**Density, formation energy and mean nearest-neighbour distance of crystals that contain titanium**

The table lists the density, formation energy and mean nearest-neighbour distance of 9 crystals that contain titanium, calculated with PET-OMat-S in UPET.

```
crystal	density (g/cm³)	formation energy (eV/atom)	mean nearest-neighbour distance (Å)
Ti3SiN2 (Amm2)	4.037	-1.046	2.1020
Hf3Ti5N8 (P2/m)	8.800	-1.776	2.1562
Ti2V2Si3Ge (Pm)	5.116	-0.514	2.4763
TiMn6Al3As3 (P-6m2)	6.243	-0.306	2.5337
Ti2PbCN2 (P3m1)	7.380	-0.549	2.1542
Hf3Ti4NbSi8 (Pmm2)	6.732	-0.465	2.6261
TiWSe2 (P-3m1)	9.576	-0.278	2.5901
Ti2CN (C2/m)	5.107	-1.365	2.1383
TiCrN2 (P-3m1)	5.767	-1.112	2.0812
```

In the table, TiWSe2 has the highest formation energy, at −0.278 eV/atom, and Hf3Ti5N8 has the lowest formation energy, at −1.776 eV/atom. The formation energy and the mean nearest-neighbour distance tend to rise together. Ti3SiN2 and Hf3Ti5N8 run against this tendency. Ti3SiN2 has the higher formation energy, −1.046 eV/atom against −1.776 eV/atom, but its mean nearest-neighbour distance, 2.1020 Å, is smaller than the 2.1562 Å of Hf3Ti5N8.